Crystals of space group P4/mmm and their minimum optical phonon frequency, shear modulus and volume per atom

The table lists minimum optical phonon frequency, shear modulus and volume per atom for 8 crystals of space group P4/mmm. All values were calculated with PET-OMAD-S in UPET.

```
crystal    min. optical phonon at Γ (cm⁻¹)  shear modulus (GPa)  volume per atom (Å³)
HgSnSe2                               30.5                   20                24.174
MgZn2Cu                              130.1                   31                14.437
Ba2GaSbO6                             99.7                   90                13.261
LiCu4As2P                            -81.5                   14                18.744
Mg2CdPCl3                             48.5                   33                20.941
Ti2CuAg                               93.8                   36                14.947
Ag6AsP                                33.5                   29                16.557
GaPt6Pb                               58.0                   52                15.806
```

Shear modulus ranges from 14 GPa for LiCu4As2P up to 90 GPa for Ba2GaSbO6. As a rule, the entries with a higher minimum optical phonon frequency are also those with a higher shear modulus. MgZn2Cu and GaPt6Pb go against this: MgZn2Cu has the higher minimum optical phonon frequency of the two (130.1 cm⁻¹ against 58.0 cm⁻¹), yet its shear modulus is lower, 31 GPa against 52 GPa. The 3 crystals that contain phosphorus have a mean shear modulus of 25 GPa, the others one of 46 GPa.

The table gives the phonon frequencies. Imaginary frequencies are written with a minus sign, and their presence means this form of the structure is not stable.